**Films with (100) faces that contain oxygen: surface energy and band gap**

This table holds surface energy and band gap for 13 films with (100) faces that contain oxygen, all calculated in the unnamed code at the PBEsol level.

```
crystal            crystal structure    film  surface energy (J/m²)  band gap (eV)
Ca2CuO3(100)                    Immm   8.1 Å                   1.58            0.0
CuBiTeO(100)                  P4/nmm  10.0 Å                   0.44            0.0
MgZnO2(100)                     Cmmm   3.9 Å                   2.98            0.0
Sr3SiO(100)                     Pnma  10.6 Å                   0.63            0.1
LaBiTeO2(100)                   I4mm   6.1 Å                   0.95            0.2
Sr2ZnCu2S2O2(100)             I4/mmm   4.0 Å                   0.81            0.2
Bi2SO2(100)                     Pnnm   5.7 Å                   0.62            1.1
LaZnPO(100)                   P4/nmm   8.0 Å                   0.97            1.2
HfSnO4(100)                     Cmmm  13.6 Å                   1.02            1.5
NbGaO4(100)                    I-4m2   5.7 Å                   0.81            2.0
TiWO5(100)                    Pmn2_1   3.8 Å                   0.48            2.6
ThHfSi2O8(100)                 I-4m2   3.4 Å                   0.94            3.7
ThSiO4(100)                 I4_1/amd  10.7 Å                   0.83            4.4
```

Within these crystals, band gap says little about surface energy. Surface energy ranges from 0.44 J/m² for CuBiTeO(100) to 2.98 J/m² for MgZnO2(100). Averaged over the 3 crystals that contain zinc, surface energy is 1.59 J/m². Over the remaining crystals it is 0.83 J/m².